Values of net spin moment per atom and degree of spin polarisation near the Fermi level for crystals that contain cobalt

Calculations with PBE in GPAW yield the net spin moment per atom and degree of spin polarisation near the Fermi level of the 12 crystals that contain cobalt in the table. The calculations start from structures relaxed earlier with PBEsol. The mean atomic mass comes from the formula, not from the calculations.

| crystal | structure | net moment per atom (μB) | degree of spin polarisation (%) | mean atomic mass (u) |
|---|---|---|---|---|
| Co5Si3Ge2 | C2/m | 0.167 | 0 | 52 |
| Co3Ir3W2 | Amm2 | 0.176 | 1 | 140 |
| Al2CoCu | P4/mmm | 0.082 | 2 | 44 |
| Co2RhRu | P3m1 | 0.751 | 7 | 80 |
| MnAl5Co2NiPt | Pm | 0.090 | 10 | 56 |
| LaCoPtSi2 | I-4m2 | 0.204 | 18 | 90 |
| TiAlCo2 | P4/mmm | 0.197 | 32 | 48 |
| GaCoCu2 | Heusler | 0.164 | 36 | 64 |
| Co6NiRu | Pm | 1.263 | 38 | 64 |
| FeCo3 | P2/m | 1.821 | 57 | 58 |
| MnCoNi6 | P4/mmm | 1.090 | 60 | 58 |
| LaCo5 | P6/mmm | 1.125 | 80 | 72 |

In the table, the highest degree of spin polarisation near the Fermi level belongs to LaCo5 (80 %) and the lowest degree of spin polarisation near the Fermi level to Co5Si3Ge2 (0 %). Crystals with a higher degree of spin polarisation near the Fermi level tend to have a larger net spin moment per atom as well. An exception is GaCoCu2: its degree of spin polarisation near the Fermi level is higher than that of Co2RhRu (36 % against 7 %), yet its net spin moment per atom is smaller (0.164 μB against 0.751 μB).